Computed band gaps for a set of crystals of space group R3m that contain arsenic

We begin with a table of 10 crystals of space group R3m that contain arsenic and their band gaps. The values come from calculations with LAK, carried out in VASP. These calculations start from structures that had been relaxed with r2SCAN, not with the method used for the values themselves. The mean atomic mass follows from the formula alone, so it is not among the calculated results.

\begin{tabular}{lrr}
\hline
crystal & mean atomic mass (u) & band gap (eV) \\
\hline
Ga2In3Sb3As2 & 100 & 0.0 \\
In5As4N & 89 & 0.0 \\
In5SbAsP3 & 86 & 0.0 \\
Ga5SbAsP3 & 64 & 0.4 \\
B5SbAsP3 & 34 & 0.5 \\
Al5SbAsP3 & 42 & 0.6 \\
KGeAsO & 51 & 0.7 \\
B2SbAs & 55 & 1.1 \\
Al5As3P2 & 42 & 2.0 \\
Al3Ga2AsP4 & 42 & 2.1 \\
\hline
\end{tabular}

Consider B5SbAsP3 0.5 eV, Al5SbAsP3 0.6 eV, Ga5SbAsP3 0.4 eV, In5SbAsP3 0.0 eV. One element is replaced by the next one down the same group, yet the band gap shows no steady trend along the way. Crystals with a larger band gap tend to have a lower mean atomic mass. We should not read too much into this tendency. For B2SbAs the band gap is 1.1 eV and for B5SbAsP3 it is 0.5 eV, so B2SbAs has the larger band gap. Its mean atomic mass, however, is higher, at 55 u against 34 u. The mean band gap is 1.6 eV for the 3 crystals that contain aluminium, and 0.4 eV for those that do not. The calculations describe each crystal as if it existed, but they do not show that it can be made, and some of these crystals exist only on paper.